Calculated surface energy, mean nearest-neighbour distance and band gap of films that contain oxygen

For 12 films that contain oxygen, the surface energy, mean nearest-neighbour distance and band gap were computed with PBE+D3, using CP2K. The results are given in the table.

| crystal | crystal structure | film | surface energy (J/m²) | mean nearest-neighbour distance (Å) | band gap (eV) |
|---|---|---|---|---|---|
| GeSnO4(010) | Cmmm | 10.0 Å | 1.27 | 1.9599 | 0.7 |
| CsO2(100) | I4/mmm | 8.9 Å | 0.30 | 1.9201 | 0.0 |
| AlNO4(100) | P2_1 | 11.6 Å | -0.43 | 1.4342 | 1.9 |
| SiGeO4(010) | Pc | 10.2 Å | 1.54 | 1.6547 | 3.3 |
| SnO2(001) | rutile | 4.8 Å | 2.13 | 2.0014 | 0.3 |
| GeO2(001) | I4_1/amd | 11.4 Å | 1.96 | 1.9057 | 0.0 |
| Al2O3(100) | C2/m | 17.4 Å | 0.93 | 1.7945 | 4.4 |
| Sr2CuO3(001) | Immm | 19.1 Å | 0.84 | 2.1575 | 0.0 |
| CdO(110) | rock salt | 6.7 Å | 1.43 | 2.2758 | 0.0 |
| Bi2SO2(100) | I4/mmm | 7.6 Å | 0.72 | 2.3314 | 1.5 |
| Cd2As2O7(110) | C2/m | 11.1 Å | 0.56 | 1.8163 | 1.8 |
| CuBiTeO(100) | P4/nmm | 6.0 Å | 0.67 | 2.3953 | 0.0 |

The mean nearest-neighbour distance and the band gap tend to move in opposite directions here: a larger mean nearest-neighbour distance usually comes with a smaller band gap. Compare Bi2SO2(100) with CsO2(100). Although Bi2SO2(100) has the larger mean nearest-neighbour distance (2.3314 Å versus 1.9201 Å), its band gap of 1.5 eV is larger than the 0.0 eV of CsO2(100). With mean nearest-neighbour distances of 1.7945 Å and 1.8163 Å, Al2O3(100) and Cd2As2O7(110) are hardly different in this respect. Their band gaps, 4.4 eV and 1.8 eV, are clearly apart.